## Table of maximum zone-centre phonon frequency without LO shift, mean nearest-neighbour distance and shear modulus for crystals of four elements

We calculated the maximum zone-centre phonon frequency without LO shift, mean nearest-neighbour distance and shear modulus of 10 crystals of four elements with SevenNet-0+D3(BJ) in SevenNet 0.13.0. The table reports the results.

| crystal | structure | max. phonon at Γ, no LO shift (cm⁻¹) | mean nearest-neighbour distance (Å) | shear modulus (GPa) |
|---|---|---|---|---|
| LaYAl2O6 | P-3m1 | 870.9 | 1.95 | 53 |
| LuAl2GaO6 | C2/m | 862.6 | 1.85 | 76 |
| SiGeSn2O8 | Pm | 831.5 | 1.91 | 104 |
| K3NaTe2O8 | P-3m1 | 823.6 | 2.05 | 13 |
| KLaSn2O6 | P4/mmm | 740.8 | 2.19 | 75 |
| ScAlCu2O4 | C2/m | 703.5 | 1.88 | 54 |
| ScGaCu2O4 | C2/m | 696.5 | 1.89 | 41 |
| Li2HgGeO4 | C222_1 | 684.9 | 1.88 | 22 |
| Li6LaYBi4 | P2/m | 337.1 | 2.85 | 16 |
| GaInTeSe | R3m | 235.9 | 2.63 | 9 |

On the whole, the crystals with the higher maximum zone-centre phonon frequency without LO shift are also those with the higher shear modulus. One exception is K3NaTe2O8. Its maximum zone-centre phonon frequency without LO shift of 823.6 cm⁻¹ exceeds the 696.5 cm⁻¹ of ScGaCu2O4, but its shear modulus (13 GPa) is lower than that of ScGaCu2O4 (41 GPa).

The maximum zone-centre phonon frequency without LO shift is highest for LaYAl2O6 (870.9 cm⁻¹). It is lowest for GaInTeSe (235.9 cm⁻¹). A mean maximum zone-centre phonon frequency without LO shift of 812.3 cm⁻¹ holds for the 3 crystals that contain aluminium. The rest have a mean of 621.5 cm⁻¹. SiGeSn2O8 and K3NaTe2O8 have nearly the same maximum zone-centre phonon frequency without LO shift, 831.5 cm⁻¹ and 823.6 cm⁻¹. Their shear moduli differ clearly, at 104 GPa and 13 GPa.